Computed substitution energy and density of states near the Fermi level for point defects in crystals that contain nitrogen

For 7 point defects in crystals that contain nitrogen, we calculated the substitution energy and density of states near the Fermi level. The calculations used r2SCAN and were carried out in VASP 6.6.1.

| crystal | crystal structure | defect | substitution energy (eV) | DOS within 0.4 eV of the Fermi level (states/eV per atom) |
|---|---|---|---|---|
| TaN | NiAs type | P-doped, cell of 36 atoms | 4.176 | 0.16 |
| Zr2HfTiN4 | P2/m | W-doped, cell of 32 atoms | 3.771 | 0.35 |
| HfTiCN | I-4m2 | Mo-doped, cell of 32 atoms | 2.464 | 0.26 |
| TaWN2 | P-6m2 | P-doped, cell of 36 atoms | 1.951 | 0.37 |
| V3GeN | Cmcm | C-doped, cell of 30 atoms | 1.233 | 0.71 |
| WN | WC type | H-doped, cell of 36 atoms | -0.057 | 0.44 |
| MoN | P6_3/mmc | Ta-doped, cell of 32 atoms | -1.870 | 0.36 |

In most cases, the crystals with the higher substitution energy show the lower density of states near the Fermi level. C-doped V3GeN and Ta-doped MoN go against this tendency. C-doped V3GeN has the higher substitution energy, 1.233 eV against -1.870 eV. Yet its density of states near the Fermi level is higher, 0.71 states/eV per atom against 0.36 states/eV per atom. The substitution energy spans a range from -1.870 eV for Ta-doped MoN to 4.176 eV for P-doped TaN. All defects here are neutral. Their energies assume that atoms are exchanged with the pure elements.